# Crystals of three elements and their density and net spin moment per atom

Below are 14 crystals of three elements. For each, the density and net spin moment per atom are given. The values come from PBE calculations in the unnamed code.

```
crystal,density (g/cm³),net moment per atom (μB)
VMnP2 (P-3m1),5.4,0.399
Ti2MnCo (P4/mmm),6.6,0.044
Ba3V2O7 (I4/mmm),6.2,0.159
NbRuO4 (Cmmm),6.2,0.168
LaErO3 (P3m1),7.8,0.600
ZnFe2Co (P4/mmm),8.2,1.658
Mn2PBr (Cm),4.6,0.000
Zr5Mn5Si6 (P31m),5.9,0.536
Al5CoNi4 (P4/m),5.9,0.030
PrNi2Sb2 (I4/mmm),8.1,0.468
Mn2P2O7 (C2/m),3.6,0.909
TiTaO4 (Cmmm),7.1,0.125
TiTaO4 (P-4m2),7.7,0.152
YV3O6 (R3),5.1,0.600
```

Of all entries, ZnFe2Co has the largest net spin moment per atom: 1.658 μB. At the other end is Mn2PBr, with 0.000 μB. The net spin moment per atom does not predict the density here. No clear tendency is visible.